We calculated the lattice parameter a, density and formation energy of 11 crystals of space group I-42d that contain phosphorus with PET-OMat-S in UPET 0.3.1 and list the results below.

| crystal | a (Å) | density (g/cm³) | formation energy (eV/atom) |
|---|---|---|---|
| CaSiP2 | 6.6126 | 2.5 | -0.6770 |
| CdGeP2 | 5.8090 | 4.4 | -0.1101 |
| GaInP2 | 5.7405 | 4.4 | -0.3189 |
| CdSiP2 | 5.7285 | 3.9 | -0.2169 |
| ZnSnP2 | 5.7004 | 4.4 | -0.2107 |
| Ga2AsP | 5.6294 | 4.6 | -0.3726 |
| CuSnP2 | 5.5669 | 4.7 | -0.0267 |
| GaAlP2 | 5.5051 | 3.2 | -0.5239 |
| ZnGeP2 | 5.4985 | 4.1 | -0.2262 |
| ZnSiP2 | 5.4138 | 3.3 | -0.3309 |
| CuPN2 | 4.5015 | 5.2 | -0.1956 |

No consistent trend links the density to the lattice parameter a here.